LDA calculations in GPAW give the effective electron mass and band gap of the 11 crystals of space group Cm listed here. The structures were relaxed beforehand with r2SCAN. Mean atomic masses are taken from the formulas, not from the calculations.

\begin{tabular}{lrrr}
\hline
crystal & mean atomic mass (u) & electron mass (mₑ) & band gap (eV) \\
\hline
Mg2SiSnO6 & 29 & 0.42 & 2.1 \\
Al6SbAs3P2 & 48 & 0.21 & 1.0 \\
Hf2TiGeO8 & 50 & 5.09 & 3.0 \\
Ga4As3F3 & 56 & 0.06 & 0.6 \\
Mg3HgSe2S2 & 62 & 0.14 & 1.1 \\
ZnBeCdHgS4 & 64 & 0.12 & 0.6 \\
Al3GaIn2Sb2As4 & 77 & 0.03 & 0.3 \\
Zn3HgSe2S2 & 77 & 0.07 & 0.5 \\
In4BrCl3 & 81 & 0.26 & 1.1 \\
MgZnCd3Te5 & 106 & 0.07 & 0.8 \\
Ge2Bi2Te3S2 & 112 & 0.27 & 0.6 \\
\hline
\end{tabular}

Crystals with a larger band gap mostly have a larger effective electron mass as well. Against this tendency, Mg3HgSe2S2 has a larger band gap than Ge2Bi2Te3S2 (1.1 eV against 0.6 eV) and yet a smaller effective electron mass (0.14 mₑ against 0.27 mₑ). Hf2TiGeO8 has the largest effective electron mass, 5.09 mₑ, and Al3GaIn2Sb2As4 the smallest, 0.03 mₑ.

Band gaps calculated with LDA are usually smaller than measured ones.